Calculated band gap and effective electron mass for crystals of three elements

Calculations with r2SCAN in the unnamed code gave the band gap and effective electron mass of 10 crystals of three elements, which are collected in the table. The crystal structures had been relaxed beforehand with a different method, PBEsol. The mean atomic mass requires no calculation of the kind described here. It is fixed by the formula.

```json
[
  {"crystal": "SrCa2F6", "structure": "P-3m1", "mean atomic mass (u)": 31.31, "band gap (eV)": 7.82, "electron mass (mₑ)": 0.55},
  {"crystal": "Sr2ClF3", "structure": "R3m", "mean atomic mass (u)": 44.61, "band gap (eV)": 6.64, "electron mass (mₑ)": 0.52},
  {"crystal": "B6PN5", "structure": "P31m", "mean atomic mass (u)": 13.82, "band gap (eV)": 4.00, "electron mass (mₑ)": 0.40},
  {"crystal": "Zr4HfO10", "structure": "R-3m", "mean atomic mass (u)": 46.89, "band gap (eV)": 3.96, "electron mass (mₑ)": 0.91},
  {"crystal": "ScInO3", "structure": "R3c", "mean atomic mass (u)": 41.55, "band gap (eV)": 3.50, "electron mass (mₑ)": 0.40},
  {"crystal": "Sc2In4O9", "structure": "Cm", "mean atomic mass (u)": 46.21, "band gap (eV)": 2.43, "electron mass (mₑ)": 0.29},
  {"crystal": "TiMnO4", "structure": "Pmn2_1", "mean atomic mass (u)": 27.80, "band gap (eV)": 1.78, "electron mass (mₑ)": 2.54},
  {"crystal": "MnCdSe2", "structure": "Cm", "mean atomic mass (u)": 81.32, "band gap (eV)": 1.53, "electron mass (mₑ)": 0.18},
  {"crystal": "Zn2TeSe", "structure": "P2", "mean atomic mass (u)": 84.33, "band gap (eV)": 1.06, "electron mass (mₑ)": 0.10},
  {"crystal": "Ge3Sn3N8", "structure": "C2", "mean atomic mass (u)": 49.01, "band gap (eV)": 1.00, "electron mass (mₑ)": 0.15}
]
```

A larger effective electron mass mostly goes together with a lower mean atomic mass in this table. Compared with B6PN5, Zr4HfO10 has a larger effective electron mass, 0.91 mₑ against 0.40 mₑ. Its mean atomic mass, however, is higher: 46.89 u against 13.82 u. Among these crystals the effective electron mass is largest for TiMnO4 (2.54 mₑ) and smallest for Zn2TeSe (0.10 mₑ). Of the crystals listed, 4 contain oxygen. Their mean effective electron mass is 1.03 mₑ, while that of the others is 0.32 mₑ.